Results for crystals of three elements: transverse speed of sound, effective hole mass, elastic constant C13 and elastic constant C44

Listed here are the transverse speed of sound, effective hole mass, elastic constant C13 and elastic constant C44 of 8 crystals of three elements, as obtained from r2SCAN calculations run in the unnamed code.

| crystal | transverse speed of sound (km/s) | hole mass (mₑ) | C13 (GPa) | C44 (GPa) |
|---|---|---|---|---|
| Rb3W2Cl9 (P6_3/mmc) | 1.464 | 1.786 | 8.66 | 7.84 |
| CsCd4P3 (R-3m) | 2.129 | 0.150 | 22.05 | 20.45 |
| Mg3Te2Se (P3m1) | 2.017 | 0.508 | 26.42 | 12.48 |
| Al2BiAs (P-4m2) | 2.565 | 0.129 | 41.81 | 42.43 |
| Si2SnC (P31m) | 4.167 | 0.274 | 47.27 | 66.11 |
| ZnGeP2 (I-42d) | 3.643 | 0.209 | 59.51 | 71.17 |
| AlInO3 (R3c) | 4.181 | 2.753 | 93.63 | 98.47 |
| Hf3Si3N8 (P-6) | 2.677 | 3.112 | 100.90 | 34.26 |

Crystals with a higher elastic constant C44 mostly have a higher transverse speed of sound as well. One exception is Al2BiAs. Its elastic constant C44 is higher than that of Hf3Si3N8 (42.43 GPa against 34.26 GPa), and still its transverse speed of sound, at 2.565 km/s, is lower than that of Hf3Si3N8, at 2.677 km/s. The elastic constant C44 ranges from 7.84 GPa for Rb3W2Cl9 to 98.47 GPa for AlInO3.